# Maximum zone-centre phonon frequency without LO shift, lattice parameter a and minimum optical phonon frequency of crystals of space group P-62m that contain selenium: calculated values

The table below lists the maximum zone-centre phonon frequency without LO shift, lattice parameter a and minimum optical phonon frequency of 6 crystals of space group P-62m that contain selenium. All values were calculated with PET-MAD-S 1.6 in UPET 0.3.1.

```
crystal   max. phonon at Γ, no LO shift (cm⁻¹)  a (Å)  min. optical phonon at Γ (cm⁻¹)
Rb5AuSe3                                   155   9.19                            16.87
Rb5AgSe3                                   158   9.18                            14.84
K5AgSe3                                    172   8.86                            34.06
Rb5CuSe3                                   182   8.98                            17.72
Na5LiSe6                                   259   7.83                           −43.22
K5LiSe3                                    390   8.73                            36.00
```

The values of the lattice parameter a span the interval between 7.83 Å, found for Na5LiSe6, and 9.19 Å, found for Rb5AuSe3. In general, the lattice parameter a tends to be smaller where the maximum zone-centre phonon frequency without LO shift is higher. One deviation concerns Rb5CuSe3 and K5AgSe3. The maximum zone-centre phonon frequency without LO shift is higher for Rb5CuSe3, at 182 cm⁻¹ against 172 cm⁻¹, but the lattice parameter a of Rb5CuSe3, 8.98 Å, is larger than that of K5AgSe3, 8.86 Å. Taken as a group, the 3 crystals that contain rubidium reach a mean lattice parameter a of 9.12 Å. The mean for the rest of the table is 8.47 Å. In the series Rb5CuSe3 8.98 Å, Rb5AgSe3 9.18 Å, Rb5AuSe3 9.19 Å, a single element is replaced by the next one down its group of the periodic table, and the lattice parameter a rises at each step.

Negative entries in the phonon table represent imaginary frequencies. Such frequencies show that the structure, as given, is not stable.